### Computed band gaps for a set of crystals that contain tin

For 18 crystals that contain tin, the band gaps were computed with RPBE. The program used was GPAW. The table summarises the results. It should be mentioned that the crystal structures were taken from an earlier relaxation with PBEsol. The mean atomic mass is included for comparison. It is fixed by the formula and is not a computed result.

| crystal | mean atomic mass (u) | band gap (eV) |
|---|---|---|
| Ni3Sn2Bi2 (Cm) | 118.8 | 0.00 |
| Cd2SnTeSe2 (P-3m1) | 104.8 | 0.00 |
| Ba2NbSnSe6 (P4/mmm) | 96.0 | 0.00 |
| Ba2TiSnSe6 (P4/mmm) | 91.5 | 0.00 |
| LiAg2Sn (Heusler) | 85.3 | 0.00 |
| NiCu5Sn2 (Amm2) | 76.7 | 0.00 |
| GeSn3C2 (P6_3mc) | 75.5 | 0.00 |
| HgSnB2C (Pmn2_1) | 70.6 | 0.00 |
| Ti2SnPb3O9 (P4/mmm) | 65.3 | 1.79 |
| BaSrHfSnO6 (F-43m) | 61.8 | 4.23 |
| Si2Sn (I4_1/amd) | 58.3 | 0.15 |
| Sr2HfSnO6 (I4/m) | 56.8 | 4.37 |
| CdSnO3 (R32) | 55.8 | 0.65 |
| SnO2 (rutile) | 50.2 | 0.82 |
| Ti2GeSnO6 (Fm-3m) | 38.3 | 1.31 |
| SnSiO4 (P-42_1m) | 35.1 | 2.15 |
| SnSiO4 (I-4) | 35.1 | 3.43 |
| Si2GeSnO8 (P1) | 31.3 | 3.41 |

Although Sr2HfSnO6 and CdSnO3 have almost equal mean atomic mass, 56.8 u and 55.8 u, their values of band gap are clearly different, 4.37 eV and 0.65 eV. There is a general tendency for the band gap to be smaller where the mean atomic mass is higher. The trend does not hold for BaSrHfSnO6 and Ti2GeSnO6. Although the mean atomic mass of BaSrHfSnO6 is higher (61.8 u compared with 38.3 u), its band gap of 4.23 eV is larger than the 1.31 eV of Ti2GeSnO6.